In the table that follows, 12 crystals that contain zinc are listed together with their volume per atom, band gap and density. These values were not measured but calculated, with PBE+D3 in CP2K.

```
crystal,volume per atom (Å³),band gap (eV),density (g/cm³)
ZnGeO3 (R3c),10.0,1.182,6.2
MgZnO2 (R3m),12.3,1.554,4.1
ZnCd3O4 (C2/m),12.6,0.000,7.7
MgZnO2 (Cmmm),12.8,1.923,3.9
MgZn2Se3 (Immm),19.6,0.000,5.5
Mg3ZnSe4 (Pm-3m),20.5,0.000,4.6
Li4ZnCdCl8 (F-43m),20.6,3.958,2.8
Zn2SeS (P-4m2),21.2,1.586,4.7
Zn2InCuSe4 (I-42m),23.8,0.274,5.5
ZnCd3SeS3 (Amm2),24.8,1.044,4.8
MgZnBr4 (Cmmm),26.7,1.883,4.2
Ba2ZnBi2 (Ibam),38.5,0.000,6.5
```

Between the band gap and the volume per atom, no clear relation could be made out for these crystals.